**Calculated defect formation energy, maximum shift of a host atom and density of states near the Fermi level of tungsten interstitials**

Listed below are 6 tungsten interstitials with their defect formation energy, maximum shift of a host atom and density of states near the Fermi level. All values were computed with PBEsol using VASP.

| crystal | crystal structure | defect | defect formation energy (eV) | max. shift of a host atom (Å) | DOS within 0.4 eV of the Fermi level (states/eV per atom) |
|---|---|---|---|---|---|
| W | bcc | W interstitial, cell of 33 atoms | 12.85 | 0.54 | 0.555 |
| WP | WC type | W interstitial, cell of 37 atoms | 8.66 | 0.37 | 0.436 |
| WMoC | P3m1 | W interstitial, cell of 28 atoms | 6.94 | 2.18 | 0.489 |
| W2C | P-31m | W interstitial, cell of 28 atoms | 6.82 | 1.53 | 0.457 |
| WSi4C5 | R3m | W interstitial, cell of 41 atoms | 4.38 | 0.27 | 0.168 |
| Hf3Al2WC2 | P3m1 | W interstitial, cell of 33 atoms | 2.20 | 1.80 | 0.419 |

Crystals with a higher density of states near the Fermi level tend to have a higher defect formation energy. Counter to this, the W interstitial in WMoC combines a higher density of states near the Fermi level than the W interstitial in WP (0.489 states/eV per atom against 0.436 states/eV per atom) with a lower defect formation energy (6.94 eV against 8.66 eV). No crystal in the table exceeds the W interstitial in W in density of states near the Fermi level (0.555 states/eV per atom), and none falls below the W interstitial in WSi4C5 (0.168 states/eV per atom).

Each defect is neutral, and its energy counts the exchanged atoms against the pure elements.